### Outward shift of the neighbours and maximum shift of a host atom for a set of iron vacancies

The table below lists the outward shift of the neighbours and maximum shift of a host atom of 16 iron vacancies. All values were calculated with MEAM in LAMMPS.

```json
[
  {"crystal": "FePd", "crystal structure": "NiAs type", "defect": "Fe vacancy, cell of 35 atoms", "mean outward shift of neighbours (Å)": 0.0, "max. shift of a host atom (Å)": 0.02},
  {"crystal": "FeCoNi", "crystal structure": "P3m1", "defect": "Fe vacancy, +1.5% biaxial strain in the (0001) plane, cell of 26 atoms", "mean outward shift of neighbours (Å)": 0.0, "max. shift of a host atom (Å)": 0.03},
  {"crystal": "Fe3Co2", "crystal structure": "I4/mmm", "defect": "Fe vacancy (next to 4 Co and 4 Fe), cell of 24 atoms", "mean outward shift of neighbours (Å)": -0.2, "max. shift of a host atom (Å)": 0.17},
  {"crystal": "Fe7Pt", "crystal structure": "Im-3m", "defect": "Fe vacancy (next to 6 Fe and 2 Pt), cell of 31 atoms", "mean outward shift of neighbours (Å)": -0.1, "max. shift of a host atom (Å)": 0.07},
  {"crystal": "AlFe3", "crystal structure": "Fm-3m", "defect": "Fe vacancy (next to 8 Fe), cell of 31 atoms", "mean outward shift of neighbours (Å)": -0.1, "max. shift of a host atom (Å)": 0.09},
  {"crystal": "FePt", "crystal structure": "R-3m", "defect": "Fe vacancy, cell of 31 atoms", "mean outward shift of neighbours (Å)": 0.0, "max. shift of a host atom (Å)": 0.01},
  {"crystal": "FeNi", "crystal structure": "P4/mmm", "defect": "Fe vacancy, −4.5% biaxial strain in the (001) plane, cell of 31 atoms", "mean outward shift of neighbours (Å)": -0.1, "max. shift of a host atom (Å)": 0.29},
  {"crystal": "MnFe2Ni5", "crystal structure": "C222", "defect": "Fe vacancy, cell of 31 atoms", "mean outward shift of neighbours (Å)": 0.0, "max. shift of a host atom (Å)": 0.08},
  {"crystal": "Fe", "crystal structure": "bcc", "defect": "Fe vacancy, cell of 31 atoms", "mean outward shift of neighbours (Å)": -0.1, "max. shift of a host atom (Å)": 0.07},
  {"crystal": "Al3Fe5", "crystal structure": "Im-3m", "defect": "Fe vacancy (next to 8 Fe), cell of 31 atoms", "mean outward shift of neighbours (Å)": -0.1, "max. shift of a host atom (Å)": 0.11},
  {"crystal": "Fe5Co3", "crystal structure": "Im-3m", "defect": "Fe vacancy (next to 8 Fe), cell of 31 atoms", "mean outward shift of neighbours (Å)": -0.1, "max. shift of a host atom (Å)": 0.08},
  {"crystal": "Fe3Co2Ni", "crystal structure": "P4/mmm", "defect": "Fe vacancy (next to 8 Co and 6 Fe), cell of 23 atoms", "mean outward shift of neighbours (Å)": -0.1, "max. shift of a host atom (Å)": 0.11},
  {"crystal": "FePd3", "crystal structure": "Cu3Au type", "defect": "Fe vacancy, cell of 31 atoms", "mean outward shift of neighbours (Å)": 0.0, "max. shift of a host atom (Å)": 0.03},
  {"crystal": "Fe2Ni3", "crystal structure": "R-3m", "defect": "Fe vacancy, cell of 34 atoms", "mean outward shift of neighbours (Å)": 0.0, "max. shift of a host atom (Å)": 0.02},
  {"crystal": "AlFe", "crystal structure": "CsCl type", "defect": "Fe vacancy, cell of 31 atoms", "mean outward shift of neighbours (Å)": 0.0, "max. shift of a host atom (Å)": 0.04},
  {"crystal": "FeCo", "crystal structure": "Cmmm", "defect": "Fe vacancy, cell of 31 atoms", "mean outward shift of neighbours (Å)": -0.1, "max. shift of a host atom (Å)": 0.11}
]
```

- The Fe vacancy in FeNi has the largest maximum shift of a host atom in the table (0.29 Å), and the Fe vacancy in FePt the smallest (0.01 Å).
- Crystals with a larger outward shift of the neighbours mostly have a smaller maximum shift of a host atom, though this is a tendency and not a strict rule.
- The trend does not hold for the Fe vacancy in MnFe2Ni5 and the Fe vacancy in Fe7Pt. The outward shift of the neighbours is 0.0 Å for the Fe vacancy in MnFe2Ni5 and -0.1 Å for the Fe vacancy in Fe7Pt, while the maximum shift of a host atom is 0.08 Å and 0.07 Å respectively, so the maximum shift of a host atom of the Fe vacancy in MnFe2Ni5 is larger.